Using SevenNet-0 in SevenNet, we computed the Young's modulus, Poisson's ratio and bulk modulus of 10 crystals that contain sulfur. The table summarizes these results.

```
crystal            Young's modulus (GPa)  Poisson's ratio  bulk modulus (GPa)
Ca3ZnS4 (Pm-3m)                    81.98           0.2874               64.28
Li2GeS3 (Cc)                       31.60           0.3037               26.83
SnPb3S4 (Pm-3m)                    58.04           0.3065               49.99
Zn4Se3S (P-43m)                    63.05           0.3280               61.10
MgMnS2 (R3m)                       51.26           0.3396               53.25
MnZnS2 (R3m)                       55.79           0.3547               63.98
ZnCd3S4 (P-43m)                    47.73           0.3582               56.09
Cd5HgSe2S4 (P3m1)                  37.73           0.3682               47.72
Hg2SeS (P3m1)                      29.11           0.3903               44.23
Hg3TeSeS (P3m1)                    23.79           0.3983               39.00
```

The Poisson's ratio spans from 0.2874 for Ca3ZnS4 to 0.3983 for Hg3TeSeS. Crystals with a higher Poisson's ratio tend to have a lower Young's modulus. The trend is not strict. MnZnS2 and Li2GeS3 run against this trend. MnZnS2 has the higher Poisson's ratio (0.3547 against 0.3037). Yet its Young's modulus is higher (55.79 GPa against 31.60 GPa). With Poisson's ratios of 0.3037 and 0.3065, Li2GeS3 and SnPb3S4 are almost equal in Poisson's ratio. Their Young's moduli, 31.60 GPa and 58.04 GPa, are well apart.